## Crystals of space group P-42_1m: density and volume per atom

For 8 crystals of space group P-42_1m, the density and volume per atom were calculated with CHGNet 0.3.0, using the chgnet package. The results are gathered in the table below. Unlike the other columns, the mean atomic mass does not come from the calculations but from the formula of each crystal.

<table>
<tr><th>crystal</th><th>mean atomic mass (u)</th><th>density (g/cm³)</th><th>volume per atom (Å³)</th></tr>
<tr><td>WO3</td><td>58.0</td><td>6.6</td><td>14.49</td></tr>
<tr><td>HfTiO4</td><td>48.4</td><td>6.9</td><td>11.67</td></tr>
<tr><td>NbVO4</td><td>34.6</td><td>5.0</td><td>11.58</td></tr>
<tr><td>NbAlO4</td><td>30.6</td><td>4.6</td><td>11.10</td></tr>
<tr><td>AlSbO4</td><td>35.5</td><td>5.5</td><td>10.72</td></tr>
<tr><td>WSiO4</td><td>46.0</td><td>7.6</td><td>10.10</td></tr>
<tr><td>SiGeO4</td><td>27.5</td><td>5.1</td><td>8.85</td></tr>
<tr><td>AlPO4</td><td>20.3</td><td>4.1</td><td>8.21</td></tr>
</table>

The density of WSiO4, 7.6 g/cm³, is the highest in the table, while that of AlPO4, 4.1 g/cm³, is the lowest. There is a tendency in the table for the density to be higher where the mean atomic mass is higher.

We should not read too much into this tendency. For WO3 the mean atomic mass is 58.0 u and for WSiO4 it is 46.0 u, so WO3 has the higher mean atomic mass. Its density, however, is lower, at 6.6 g/cm³ against 7.6 g/cm³. Density is the mean atomic mass divided by the volume per atom. The atoms of WO3 are heavier than those of WSiO4, but they also take up more room, 14.49 Å³ against 10.10 Å³, and this is why WO3 ends up less dense. If we take the 3 crystals that contain aluminium, their mean density is 4.7 g/cm³. For the remaining crystals it is 6.2 g/cm³.